### Crystals of three elements: density, elastic constant C33 and elastic constant C13

This table collects calculated density, elastic constant C33 and elastic constant C13 for 17 crystals of three elements. The calculations were carried out in UPET 0.3.1 with PET-MAD-S 1.6.

\begin{tabular}{lrrrr}
\hline
crystal & structure & density (g/cm³) & C33 (GPa) & C13 (GPa) \\
\hline
ZrHfN2 & P-6m2 & 10.498 & 517.35 & 101 \\
Hf3TiC4 & P4/mmm & 10.931 & 487.45 & 86 \\
Ta4CN2 & I4/mmm & 15.079 & 467.79 & 131 \\
Ta3VC2 & P3m1 & 13.040 & 449.37 & 144 \\
CuIr2W & P4/mmm & 18.684 & 338.46 & 212 \\
Hf2GaC & R-3m & 11.237 & 311.87 & 48 \\
ScTaP2 & P-3m1 & 6.828 & 223.07 & 91 \\
Nb2CuAg & P4mm & 8.991 & 208.21 & 103 \\
YIn5N6 & P31m & 6.454 & 179.23 & 94 \\
AlInAs2 & P3m1 & 4.732 & 131.16 & 31 \\
ZrCuH6 & R-3m & 5.325 & 127.96 & 50 \\
ScAlP2 & P-4m2 & 2.382 & 118.54 & 62 \\
Zn6AlBi & R-3m & 7.312 & 105.79 & 41 \\
GeSn2Pb & R3m & 6.323 & 74.34 & 26 \\
Na2Hf3Cl8 & R3m & 4.752 & 52.54 & 17 \\
K4HgAs2 & R-3m & 3.155 & 39.92 & 8 \\
SrHgBr3 & R3c & 4.896 & 33.44 & 23 \\
\hline
\end{tabular}

CuIr2W comes out with the highest density in the table, 18.684 g/cm³, whilst ScAlP2 has the lowest density, 2.382 g/cm³. On the whole, crystals with a higher density also have a higher elastic constant C33, although the pattern is not perfect.

CuIr2W and ZrHfN2 are a case where the tendency fails, since CuIr2W has the higher density (18.684 g/cm³ compared with 10.498 g/cm³) but an elastic constant C33 that is lower (338.46 GPa compared with 517.35 GPa). A further exception is found with GeSn2Pb and AlInAs2. Here GeSn2Pb has the higher density (6.323 g/cm³ against 4.732 g/cm³), yet its elastic constant C33 is lower than that of AlInAs2 (74.34 GPa against 131.16 GPa). The 4 crystals that contain carbon have a mean density of 12.572 g/cm³, whereas the others have a mean of 6.949 g/cm³.